## Shear modulus, band gap and Poisson's ratio of crystals that contain arsenic

The following table gives the shear modulus, band gap and Poisson's ratio of 9 crystals that contain arsenic. The values are results of r2SCAN calculations carried out in GPAW 26.7.0.

| crystal | structure | shear modulus (GPa) | band gap (eV) | Poisson's ratio |
|---|---|---|---|---|
| Ga2AgAsSe2 | I-4m2 | 24 | 0.333 | 0.3313 |
| NaLi2As | Heusler | 28 | 1.647 | 0.1990 |
| Al3In3As5P | P3m1 | 36 | 1.004 | 0.2734 |
| Mg4AsBr5 | P-62m | 10 | 2.444 | 0.3529 |
| Ga2AsP | P-4m2 | 51 | 1.548 | 0.2408 |
| AlAs | zinc blende | 45 | 1.821 | 0.2547 |
| ZnGeAs2 | P-4m2 | 42 | 0.000 | 0.2547 |
| Al4AsP3 | P-43m | 50 | 1.644 | 0.2599 |
| MgSiAs2 | I-42d | 32 | 1.528 | 0.2932 |

No clear relation between the shear modulus and the band gap appears in this table. Mg4AsBr5 shows the largest band gap in the table (2.444 eV), ZnGeAs2 the smallest (0.000 eV).